For 7 crystals of space group P3m1 we have calculated the mean nearest-neighbour distance and minimum direct gap with optB88-vdW, using CP2K, and the results are collected in the following table.

<table>
<tr><th>crystal</th><th>mean nearest-neighbour distance (Å)</th><th>minimum direct gap (eV)</th></tr>
<tr><td>ZrSnSe2S2</td><td>2.66</td><td>1.3</td></tr>
<tr><td>Cd6SeS5</td><td>2.58</td><td>0.6</td></tr>
<tr><td>SiSeS</td><td>2.41</td><td>1.5</td></tr>
<tr><td>Al3Ga2InP6</td><td>2.40</td><td>1.0</td></tr>
<tr><td>Zn3CdSeS3</td><td>2.39</td><td>1.2</td></tr>
<tr><td>Sc2AlInN4</td><td>2.04</td><td>1.9</td></tr>
<tr><td>InBN2</td><td>1.72</td><td>0.7</td></tr>
</table>

The mean nearest-neighbour distance is largest for ZrSnSe2S2, where it reaches 2.66 Å, and smallest for InBN2, where it comes to 1.72 Å. In this table, the mean nearest-neighbour distance and the minimum direct gap show no clear relation to each other.

Calculations of this type leave open whether all the crystals listed can be made, and some of them have so far existed only on paper.